This table holds calculated density, formation energy and volume per atom for 10 crystals of four elements. I ran the calculations in GPAW 26.7.0 at the PBE+D3(BJ) level. The mean atomic mass is listed for reference and follows from the formula alone.

```json
[
  {"crystal": "TiSiN2F2", "structure": "Cmmm", "mean atomic mass (u)": 23.7, "density (g/cm³)": 3.61, "formation energy (eV/atom)": -1.5519, "volume per atom (Å³)": 10.9},
  {"crystal": "Zr2TeSe2S", "structure": "Cm", "mean atomic mass (u)": 83.3, "density (g/cm³)": 5.55, "formation energy (eV/atom)": -1.3109, "volume per atom (Å³)": 24.9},
  {"crystal": "TaNbBr5Cl3", "structure": "P1", "mean atomic mass (u)": 78.0, "density (g/cm³)": 4.78, "formation energy (eV/atom)": -1.2343, "volume per atom (Å³)": 27.1},
  {"crystal": "Ti3ReSe4S4", "structure": "P-6m2", "mean atomic mass (u)": 64.5, "density (g/cm³)": 5.53, "formation energy (eV/atom)": -0.9155, "volume per atom (Å³)": 19.4},
  {"crystal": "NbMo3Se4S4", "structure": "Pm", "mean atomic mass (u)": 68.7, "density (g/cm³)": 6.09, "formation energy (eV/atom)": -0.8936, "volume per atom (Å³)": 18.7},
  {"crystal": "Ti2W2Se5S3", "structure": "P3m1", "mean atomic mass (u)": 79.5, "density (g/cm³)": 6.81, "formation energy (eV/atom)": -0.8909, "volume per atom (Å³)": 19.4},
  {"crystal": "HfReSeS3", "structure": "P3m1", "mean atomic mass (u)": 90.0, "density (g/cm³)": 7.50, "formation energy (eV/atom)": -0.8114, "volume per atom (Å³)": 19.9},
  {"crystal": "NbW3Te4S4", "structure": "P3m1", "mean atomic mass (u)": 106.9, "density (g/cm³)": 8.58, "formation energy (eV/atom)": -0.5481, "volume per atom (Å³)": 20.7},
  {"crystal": "GaInCu2Se4", "structure": "I-4", "mean atomic mass (u)": 78.4, "density (g/cm³)": 5.63, "formation energy (eV/atom)": -0.4069, "volume per atom (Å³)": 23.2},
  {"crystal": "Tl2Pt4Bi3I3", "structure": "Cm", "mean atomic mass (u)": 183.1, "density (g/cm³)": 10.99, "formation energy (eV/atom)": -0.2791, "volume per atom (Å³)": 27.7}
]
```

The volume per atom ranges from 10.9 Å³ for TiSiN2F2 to 27.7 Å³ for Tl2Pt4Bi3I3. Where the mean atomic mass is higher, the volume per atom tends to be larger too. The tendency does not hold for HfReSeS3 and TaNbBr5Cl3. The mean atomic mass of HfReSeS3 is higher (90.0 u against 78.0 u), but its volume per atom (19.9 Å³) is smaller than that of TaNbBr5Cl3 (27.1 Å³). Separating out the 3 crystals that contain titanium gives a mean volume per atom of 16.6 Å³ for them and 23.2 Å³ for the rest. In mean atomic mass, TaNbBr5Cl3 and Ti2W2Se5S3 are almost equal, at 78.0 u and 79.5 u. In volume per atom they are not, at 27.1 Å³ and 19.4 Å³.

Whether all of these crystals can actually be made is not settled by calculations like these, and some exist only on paper.